The table lists band gap, mean nearest-neighbour distance, formation energy and density for 9 crystals of space group P4/m, calculated at the PBE level with VASP.

<table>
<tr><th>crystal</th><th>band gap (eV)</th><th>mean nearest-neighbour distance (Å)</th><th>formation energy (eV/atom)</th><th>density (g/cm³)</th></tr>
<tr><td>Na2SnPbI6</td><td>1.11</td><td>3.256</td><td>−0.85</td><td>4.11</td></tr>
<tr><td>MgTi11Si8</td><td>0.00</td><td>2.508</td><td>−0.71</td><td>4.18</td></tr>
<tr><td>Li2VSbO6</td><td>0.54</td><td>1.982</td><td>−1.82</td><td>4.42</td></tr>
<tr><td>Tl2SnPbI6</td><td>1.09</td><td>3.284</td><td>−0.68</td><td>5.32</td></tr>
<tr><td>Sr4Zr2SnPbO12</td><td>1.72</td><td>2.198</td><td>−2.64</td><td>6.07</td></tr>
<tr><td>NbSbTe8</td><td>0.00</td><td>2.924</td><td>−0.12</td><td>6.24</td></tr>
<tr><td>Sr2HfSnO6</td><td>3.24</td><td>2.193</td><td>−2.81</td><td>6.81</td></tr>
<tr><td>Fe5Rh4Ir</td><td>0.00</td><td>2.602</td><td>−0.01</td><td>10.76</td></tr>
<tr><td>Ta5NbB4</td><td>0.00</td><td>2.243</td><td>−0.67</td><td>13.60</td></tr>
</table>

Where the formation energy is higher, the band gap is mostly smaller. Compare Na2SnPbI6 with Li2VSbO6: the formation energy is −0.85 eV/atom against −1.82 eV/atom, while the band gap is 1.11 eV against 0.54 eV, so the band gap of Na2SnPbI6 is larger despite its higher formation energy.